Below are 13 crystals that contain silicon. The band gaps shown for them are HSE06 results from VASP. The geometries were fixed in advance. They had been relaxed with PBEsol. One column is different. The mean atomic mass comes from the formula, not from the calculations.

| crystal | band gap (eV) | mean atomic mass (u) |
|---|---|---|
| Si4GeC5 (R3m) | 2.442 | 24.50 |
| Ti3SiO8 (C2/m) | 2.991 | 24.97 |
| SiGe2CN4O2 (P1) | 5.156 | 27.34 |
| HfSi5C6 (P3m1) | 1.808 | 32.58 |
| Si7Ge (Pmm2) | 1.124 | 33.65 |
| CsAlSiO4 (Pnc2) | 5.471 | 36.00 |
| Si7Ge5 (Cm) | 1.086 | 46.65 |
| Si7Ge9 (Pm) | 0.846 | 53.14 |
| SiSn3C4 (P-43m) | 2.404 | 54.03 |
| Si2Sn (Cm) | 0.742 | 58.29 |
| BaSi2 (C2/m) | 0.000 | 64.50 |
| TiSiSb2O (Cm) | 0.000 | 67.09 |
| Ti2Pt2SiGe (P-4m2) | 1.663 | 97.77 |

Look at the 4 crystals that contain oxygen. On average their band gap is 3.405 eV. For the rest it is 1.346 eV. Put the mean atomic mass next to the band gap. Where the mean atomic mass is higher, the band gap is mostly smaller.

CsAlSiO4 and Si4GeC5 break the pattern. The mean atomic mass of CsAlSiO4 is higher: 36.00 u against 24.50 u. But its band gap is larger: 5.471 eV against 2.442 eV. Here is another exception. SiSn3C4 has the higher mean atomic mass, 54.03 u against 33.65 u for Si7Ge. Still, its band gap is larger: 2.404 eV against 1.124 eV.